Here are calculated values for 11 crystals of space group P-4m2, covering mean nearest-neighbour distance and formation energy, obtained with r2SCAN using VASP 6.6.1.

```
crystal,mean nearest-neighbour distance (Å),formation energy (eV/atom)
In3CuSb2Se2,2.6510,-0.3523
AlGaIn2Sb2As2,2.6122,-0.3133
Zr2NiPtGe2,2.5739,-0.9800
TaIr2Mo5,2.5659,-0.1863
CdHgS2,2.5542,-0.4915
GaInP2,2.4249,-0.4162
VCr5Si2,2.3053,-0.2338
Zr8N5,2.2399,-1.5695
Hf3VO8,2.0131,-3.4762
CsKAl2F8,1.8862,-3.5276
Zr2Hf4SiGeO16,1.8622,-3.3312
```

Looking at the formation energy, the extremes are TaIr2Mo5 at -0.1863 eV/atom and CsKAl2F8 at -3.5276 eV/atom. There is a general tendency for the mean nearest-neighbour distance to be larger where the formation energy is higher, with some exceptions. The trend breaks for VCr5Si2 relative to Zr2NiPtGe2, where a higher formation energy (-0.2338 eV/atom rather than -0.9800 eV/atom) comes with a mean nearest-neighbour distance that is smaller, namely 2.3053 Å rather than 2.5739 Å. Likewise, the formation energy of TaIr2Mo5 is higher than that of In3CuSb2Se2 (-0.1863 eV/atom compared with -0.3523 eV/atom), although its mean nearest-neighbour distance (2.5659 Å) is smaller than the 2.6510 Å found for In3CuSb2Se2. Taking only the 3 crystals that contain indium, the average formation energy is -0.3606 eV/atom, compared with -1.7245 eV/atom for those that do not.